Calculated values of the band gap and density are reported for 9 crystals that contain oxygen. All calculations were performed with SIESTA at the PBEsol level.

```
crystal,structure,band gap (eV),density (g/cm³)
NbW3O8,P2/m,0.0,9.6
Zr4HfC2O3,R-3m,0.0,8.3
ZrO2,P2_1/c,3.5,5.8
Mg3Cd2O5,Immm,1.4,5.7
BaSrTi2O6,I4mm,1.8,5.7
BiSbO4,Cmmm,0.6,7.5
Ag3AsO4,P-43n,0.0,6.7
LuScSi2O7,C2,4.7,4.9
WMoO6,Cmm2,0.8,5.6
```

The densities range from 4.9 g/cm³ for LuScSi2O7 to 9.6 g/cm³ for NbW3O8. As a general tendency, crystals whose band gap is larger have a lower density. One counterexample is found in ZrO2, whose band gap is larger than that of WMoO6 (3.5 eV against 0.8 eV) while its density is higher (5.8 g/cm³ against 5.6 g/cm³).